This page collects calculated outward shift of the neighbours, maximum gap near the Fermi level and maximum shift of a host atom for 12 point defects in crystals that contain antimony. The calculations used PBE+D3(BJ) as implemented in VASP.

```
crystal      crystal structure                                               defect  mean outward shift of neighbours (Å)  max. gap near the Fermi level (eV)  max. shift of a host atom (Å)
Sb2S3                     C2/m           Sb vacancy (5-fold site), cell of 29 atoms                                 0.067                                0.90                          0.893
Sb2Te3                    Pnma           Sb vacancy (7-fold site), cell of 39 atoms                                −0.118                                0.29                          0.603
SbSeBr                    Pnma                  Br-on-Se antisite, cell of 24 atoms                                 0.158                                1.18                          0.375
Sb4Se3S3                    Pm           Se vacancy (site 2 of 6), cell of 39 atoms                                −0.119                                0.72                          0.368
Sb6Te8S                   C2/m  Sb vacancy (next to 2 S and 4 Te), cell of 29 atoms                                 0.015                                0.26                          0.275
Sb6Te8Se                    Cm           Sb vacancy (site 1 of 6), cell of 29 atoms                                −0.056                                0.23                          0.243
Sb2SeSI2                Pmn2_1                   Sb-on-S antisite, cell of 24 atoms                                 0.085                                0.73                          0.212
BiSb3Te4Se2                R3m           Sb vacancy (site 3 of 3), cell of 29 atoms                                −0.032                                0.35                          0.193
Sb2Se3                    Pnma    Se-on-Sb antisite (5-fold site), cell of 40 atoms                                 0.062                                0.27                          0.190
SbSBr                     Pnma                   S-on-Br antisite, cell of 24 atoms                                −0.176                                1.40                          0.178
BiSb3Te6                    Cm           Sb vacancy (site 3 of 3), cell of 29 atoms                                −0.036                                0.32                          0.141
ScSb3Te4Se2                R3m    Te-on-Sb antisite (site 2 of 3), cell of 30 atoms                                 0.013                                0.33                          0.036
```

The largest maximum shift of a host atom in the table belongs to the Sb vacancy in Sb2S3 (0.893 Å), the smallest to the Te-on-Sb antisite in ScSb3Te4Se2 (0.036 Å). The outward shift of the neighbours varies without a clear pattern when the crystals are ordered by maximum shift of a host atom. The maximum shift of a host atom hardly separates the Br-on-Se antisite in SbSeBr (0.375 Å) from the Se vacancy in Sb4Se3S3 (0.368 Å). The outward shift of the neighbours does, at 0.158 Å against −0.119 Å.